**Crystals of space group P2/m: mean nearest-neighbour distance, density and formation energy**

The calculations used PBEsol in VASP and cover 8 crystals of space group P2/m. For each, the table gives the mean nearest-neighbour distance, density and formation energy.

<table>
<tr><th>crystal</th><th>mean nearest-neighbour distance (Å)</th><th>density (g/cm³)</th><th>formation energy (eV/atom)</th></tr>
<tr><td>Sc3AlN4</td><td>2.16</td><td>4.28</td><td>−1.8281</td></tr>
<tr><td>CaY2Te4</td><td>3.04</td><td>5.19</td><td>−1.4719</td></tr>
<tr><td>Y4Sc3GaN8</td><td>2.28</td><td>5.56</td><td>−1.6709</td></tr>
<tr><td>TiTaV2O8</td><td>1.93</td><td>6.05</td><td>−2.7238</td></tr>
<tr><td>Cu7AgO4</td><td>1.86</td><td>6.50</td><td>−0.3765</td></tr>
<tr><td>InAu2PdSn4</td><td>2.74</td><td>9.76</td><td>−0.2336</td></tr>
<tr><td>ZnCoPt2O4</td><td>1.92</td><td>11.27</td><td>−0.9059</td></tr>
<tr><td>Hf5TiN6</td><td>2.21</td><td>12.85</td><td>−1.9661</td></tr>
</table>

No consistent trend connects the density with the formation energy in this table. Across the table, the formation energy spans from −2.7238 eV/atom for TiTaV2O8 up to −0.2336 eV/atom for InAu2PdSn4.